Computed density of states near the Fermi level, work function and net spin moment per atom of films with (100) faces that contain ruthenium

The table below lists the density of states near the Fermi level, work function and net spin moment per atom of 7 films with (100) faces that contain ruthenium. All values were calculated with PBE in VASP. Prior to these calculations, the structures were relaxed with PBEsol.

| crystal | crystal structure | film | DOS within 0.2 eV of the Fermi level (states/eV per atom) | work function (eV) | net moment per atom (μB) |
|---|---|---|---|---|---|
| CoRuSiGe(100) | P2_1 | 13.9 Å | 0.580 | 4.43 | 0.074 |
| Co3Ru3Si3Ge2Pb(100) | – | 14 Å, Pb at the surface | 0.571 | 3.81 | 0.075 |
| Co3Ru3Si3Ge2Sn(100) | – | 14 Å, Sn at the surface | 0.544 | 4.15 | 0.077 |
| Co3PdRu3Si3Ge2(100) | – | 14 Å, Pd at the surface | 0.728 | 4.39 | 0.281 |
| CoRh2Ru(100) | – | 8 Å, Ru at the surface | 1.528 | 5.22 | 0.448 |
| CoNiRu(100) | P2_1/m | 8.7 Å | 1.577 | 4.72 | 0.733 |
| Fe3CoRu(100) | – | 11 Å, Ru at the surface | 1.176 | 4.70 | 1.895 |

A larger net spin moment per atom is, for the most part, accompanied by a higher density of states near the Fermi level. A counterexample is provided by Co3Ru3Si3Ge2Sn(100) and CoRuSiGe(100). With a net spin moment per atom of 0.077 μB, Co3Ru3Si3Ge2Sn(100) exceeds the 0.074 μB of CoRuSiGe(100) in this respect, yet its density of states near the Fermi level is lower: 0.544 states/eV per atom, as opposed to 0.580 states/eV per atom for CoRuSiGe(100).